This table contains 12 crystals that contain copper. Their bulk modulus, Poisson's ratio and shear modulus were computed in UPET with PET-MAD-S 1.6. No conclusion can be drawn from such calculations as to whether each of these crystals can be made, and some have been described only on paper.

```
crystal             bulk modulus (GPa)  Poisson's ratio  shear modulus (GPa)
Cu2Ir (CdI2 type)                183.9           0.2971                86.29
Cu3Ir (Cu3Au type)               190.9           0.3255                75.41
GaCu2BS4 (I-4)                    92.7           0.2847                46.60
CuAg3 (Cu3Au type)                96.4           0.2967                45.35
InCuO2 (P6_3/mmc)                134.0           0.3744                36.75
Zn2Cu2SiSn3P8 (C2)                73.2           0.2997                33.86
Cu2AgSn (Pm)                     100.0           0.3666                29.28
TiCu4GeSe3S3 (Cm)                 70.3           0.3513                23.21
CdCu2SnSe2S2 (C2)                 61.9           0.3453                21.37
CuHg (CsCl type)                 101.1           0.4107                19.19
Cu4I3Cl (Cm)                      47.2           0.3637                14.16
InCuAgSn (Pm)                     65.1           0.4124                12.11
```

The Poisson's ratio ranges from 0.2847 for GaCu2BS4 to 0.4124 for InCuAgSn. A tendency is seen for the Poisson's ratio to fall as the shear modulus rises: a higher shear modulus mostly goes with a lower Poisson's ratio. This tendency is not followed by InCuO2 and CdCu2SnSe2S2. Although InCuO2 has the higher shear modulus (36.75 GPa, compared with 21.37 GPa for CdCu2SnSe2S2), its Poisson's ratio of 0.3744 is higher than the 0.3453 of CdCu2SnSe2S2.